# Results for crystals that contain gallium: electronic permittivity and band gap

Here are 17 crystals that contain gallium with their electronic permittivity and band gap, calculated with r2SCAN using the unnamed code. The crystal structures were relaxed with PBE before these calculations. The average atomic mass column needs no calculation beyond the formula itself.

\begin{tabular}{lrrrr}
\hline
crystal & structure & electronic relative permittivity & band gap (eV) & mean atomic mass (u) \\
\hline
AlGa2N3 & P6\_3mc & 5.066 & 2.774 & 34.74 \\
Al3Ga2InN6 & P1 & 5.093 & 2.682 & 34.94 \\
AlGa5N6 & P3m1 & 5.316 & 2.388 & 38.30 \\
Al3GaIn2N6 & P1 & 5.364 & 2.283 & 38.70 \\
Ga2CdS4 & I-4 & 5.382 & 2.571 & 54.30 \\
Al2Ga3InN6 & P-4m2 & 5.526 & 1.747 & 38.50 \\
GaN & wurtzite & 5.586 & 2.117 & 41.87 \\
LiGaAsCl & I2\_12\_12\_1 & 5.622 & 1.462 & 46.76 \\
ScAlGaInN4 & Pm & 5.765 & 2.305 & 39.06 \\
ScGa5N6 & P3m1 & 5.777 & 2.268 & 39.80 \\
YGa5N6 & P3m1 & 6.059 & 1.885 & 43.46 \\
ScGa2InN4 & Pm & 6.175 & 1.804 & 44.41 \\
Ga2CdSe4 & I-4 & 6.635 & 1.803 & 81.11 \\
Ga3PN2 & Cmc2\_1 & 7.422 & 2.051 & 44.69 \\
Sc3Ga2N5 & C2/m & 8.620 & 1.553 & 34.43 \\
Ga2CdTe4 & I-4 & 8.709 & 1.478 & 108.89 \\
GaP & wurtzite & 9.339 & 1.647 & 50.35 \\
\hline
\end{tabular}

The highest electronic permittivity belongs to GaP (9.339), while AlGa2N3 has the lowest (5.066). On the whole, the band gap falls as the electronic permittivity rises in this table. Ga3PN2 doesn't follow this. Its electronic permittivity is higher than that of LiGaAsCl (7.422 against 5.622), yet its band gap, 2.051 eV, is larger than the 1.462 eV of LiGaAsCl. Another case is ScGa5N6, which has a higher electronic permittivity than Al2Ga3InN6 (5.777 vs. 5.526) and still ends up with a larger band gap: 2.268 eV, compared with 1.747 eV for Al2Ga3InN6. Averaged over the 6 crystals that contain aluminium, the electronic permittivity comes to 5.355. For the rest it is 6.848.